The table below lists the work function and density of states near the Fermi level of 17 films that contain nitrogen, calculated at the PBE level with CP2K. Before these calculations, all structures had been relaxed using PBEsol.

| crystal | crystal structure | film | work function (eV) | DOS within 0.2 eV of the Fermi level (states/eV per atom) |
|---|---|---|---|---|
| Ta3CN2(010) | Ama2 | 9.0 Å | 4.7 | 0.5 |
| TaNbN2(10-10) | P-3m1 | 5.0 Å | 4.5 | 0.6 |
| TiMoN2(10-10) | P-3m1 | 4.9 Å | 4.4 | 0.5 |
| Nb3V2N5(010) | Amm2 | 21.4 Å | 3.9 | 0.3 |
| Ta2VN3(10-11) | P-62m | 9.6 Å | 3.8 | 0.4 |
| NbW2CN2(100) | C2 | 12.1 Å | 3.6 | 0.3 |
| NbN(10-10) | NiAs type | 10.2 Å | 3.5 | 0.5 |
| Nb2CN(110) | P4/mmm | 8.8 Å | 3.4 | 0.5 |
| Hf4CN(010) | Cmmm | 7.5 Å | 3.4 | 0.8 |
| HfNb2CN2(001) | Immm | 9.4 Å | 3.2 | 0.4 |
| Ti2N(11-20) | R-3m | 6.0 Å | 3.1 | 1.0 |
| Zr5HfN6(010) | C2/m | 4.8 Å | 3.1 | 0.7 |
| Zr2TiN3(10-10) | – | 8 Å, Ti at the surface | 3.0 | 0.4 |
| NbVN2(110) | Cmc2_1 | 3.9 Å | 2.8 | 0.9 |
| ZrTi2N3(110) | I4/mmm | 6.5 Å | 2.6 | 0.4 |
| Zr2Ti2NbN5(010) | Immm | 4.4 Å | 2.5 | 0.6 |
| ZrN(001) | rock salt | 20.5 Å | 2.3 | 0.3 |

The work function ranges from 2.3 eV for ZrN(001) to 4.7 eV for Ta3CN2(010). The work function shows no clear dependence on the density of states near the Fermi level in these results. Averaged over the 3 crystals that contain tantalum, the work function is 4.3 eV. For the others the mean is 3.2 eV.